# Computed band gaps for crystals of space group Cc

The band gaps shown here for 7 crystals of space group Cc come from r2SCAN+D3(BJ) calculations run in VASP 6.6.1. All geometries were relaxed with r2SCAN first, and the values here were calculated on those. No calculation is needed for the mean atomic mass, since the formula fixes it.

| crystal | band gap (eV) | mean atomic mass (u) |
|---|---|---|
| Na4PbO3 | 2.428 | 43.39 |
| Cu2SiSe3 | 0.695 | 65.35 |
| Na4SnO3 | 2.134 | 32.33 |
| Na4CuO3 | 0.936 | 25.44 |
| AlIn2P3 | 1.894 | 58.26 |
| Na4GeO3 | 2.260 | 26.57 |
| Mg2GeSnO6 | 2.700 | 33.59 |

For this set, the mean atomic mass and the band gap look largely unrelated. Going down a group, as in Na4GeO3 2.260 eV, Na4SnO3 2.134 eV, Na4PbO3 2.428 eV, the band gap doesn't change in one direction throughout.